Films with (010) faces: density of states near the Fermi level and work function

The density of states near the Fermi level and work function given here for 18 films with (010) faces are computed values. They come from PBE calculations carried out with VASP 6.6.1. The crystal structures were relaxed beforehand with PBEsol.

| crystal | crystal structure | film | DOS within 0.2 eV of the Fermi level (states/eV per atom) | work function (eV) |
|---|---|---|---|---|
| Ga3Bi2As(010) | Imm2 | 19.4 Å | 0.0 | 4.12 |
| Si4GeC(010) | Imm2 | 7.2 Å | 0.2 | 4.81 |
| HfTiNbN3(010) | Imm2 | 6.5 Å | 0.4 | 2.54 |
| PdPtSiGe(010) | P2_1/m | 7.2 Å | 0.4 | 4.68 |
| NbWO4(010) | Cmmm | 10.6 Å | 0.5 | 4.59 |
| Ga(010) | Cmce | 15.3 Å | 0.5 | 4.58 |
| HfWO4(010) | Pmmm | 3.4 Å | 0.5 | 4.61 |
| ZrTiSi4(010) | Amm2 | 9.0 Å | 0.5 | 4.37 |
| Ta2AsP(010) | Imm2 | 10.2 Å | 0.5 | 4.67 |
| PtIrSi2(010) | P2_1/m | 3.5 Å | 0.5 | 4.68 |
| TiPdSi2(010) | P2_1/m | 7.0 Å | 0.6 | 4.47 |
| TaW3Si8(010) | Cmmm | 7.9 Å | 0.6 | 4.41 |
| TiSi(010) | Cmmm | 10.3 Å | 0.7 | 3.66 |
| TiCoSi(010) | Pnma | 5.5 Å | 0.8 | 4.46 |
| ScCu(010) | Cmcm | 19.8 Å | 0.9 | 3.46 |
| NbMn(010) | – | 11 Å, Mn at the surface | 1.0 | 4.41 |
| PtIr(010) | Pmmn | 11.6 Å | 1.4 | 5.58 |
| FeCoNi(010) | Imm2 | 3.5 Å | 1.5 | 4.64 |

Density of states near the Fermi level and work function show no clear relation in this table. The density of states near the Fermi level of FeCoNi(010) is the highest in this set, at 1.5 states/eV per atom. At the other end, Ga3Bi2As(010) has a density of states near the Fermi level of 0.0 states/eV per atom.